## Calculated effective hole mass, formation energy, density and mean nearest-neighbour distance of crystals of space group P4/nmm

Listed below are 10 crystals of space group P4/nmm with their effective hole mass, formation energy, density and mean nearest-neighbour distance, as obtained from PBEsol calculations in Quantum ESPRESSO.

\begin{tabular}{lrrrr}
\hline
crystal & hole mass (mₑ) & formation energy (eV/atom) & density (g/cm³) & mean nearest-neighbour distance (Å) \\
\hline
LiBeP & 0.4 & -0.6018 & 2.041 & 2.33 \\
CsLiSe & 0.9 & -1.2139 & 4.345 & 2.95 \\
CsRbMnHgF6 & 0.7 & -2.3703 & 5.006 & 2.20 \\
CsLaMoO5 & 2.8 & -2.6265 & 5.026 & 2.07 \\
BaCuSF & 0.9 & -2.0892 & 5.696 & 2.50 \\
BaAgSF & 0.8 & -2.0660 & 6.051 & 2.63 \\
BaCuTeF & 0.5 & -1.9203 & 6.495 & 2.65 \\
BaAuSF & 0.6 & -1.9163 & 7.939 & 2.64 \\
BaAuTeF & 0.4 & -1.8710 & 8.479 & 2.75 \\
HfPbN2 & 0.2 & -0.8314 & 10.830 & 2.12 \\
\hline
\end{tabular}

Where the formation energy is higher, the effective hole mass is mostly smaller. An exception is CsLiSe: its formation energy is higher than that of BaCuTeF (-1.2139 eV/atom against -1.9203 eV/atom), but its effective hole mass is larger (0.9 mₑ against 0.5 mₑ).